A look at Fermi velocity and density of states near the Fermi level across crystals of the Cu3Au type

Below you'll find the Fermi velocity and density of states near the Fermi level of 10 crystals of the Cu3Au type. Everything was calculated in Elk at the PBEsol level. The geometries come from an earlier relaxation with r2SCAN. Just to be clear, the mean atomic mass comes from the formula, not from the calculations.

```
crystal  mean atomic mass (u)  mean Fermi velocity (×10⁵ m/s)  DOS within 0.2 eV of the Fermi level (states/eV per atom)
TaIr3                   189.4                            5.92                                                      0.378
Pt3Rh                   172.0                            3.46                                                      1.803
VAu3                    160.5                            2.88                                                      0.924
TaRu3                   121.0                            4.78                                                      1.125
NbRh3                   100.4                            5.21                                                      0.566
TaZn3                    94.3                            5.87                                                      0.319
VRh3                     89.9                            4.84                                                      0.596
VRu3                     88.5                            4.39                                                      1.182
MnCo3                    57.9                            2.14                                                      1.781
TiAl3                    32.2                            5.20                                                      0.593
```

- Density of states near the Fermi level and Fermi velocity mostly pull in opposite directions in this table.
- VRu3 and VAu3 don't follow the trend. The density of states near the Fermi level of VRu3 is 1.182 states/eV per atom, that of VAu3 0.924 states/eV per atom, yet VRu3 has the higher Fermi velocity: 4.39 ×10⁵ m/s against 2.88 ×10⁵ m/s.
- Of all the crystals listed, TaIr3 comes out with the highest Fermi velocity, 5.92 ×10⁵ m/s, while MnCo3 has the lowest, 2.14 ×10⁵ m/s.
- Of the crystals listed, 3 contain tantalum. Their Fermi velocity averages 5.52 ×10⁵ m/s, against 4.02 ×10⁵ m/s for the remaining ones.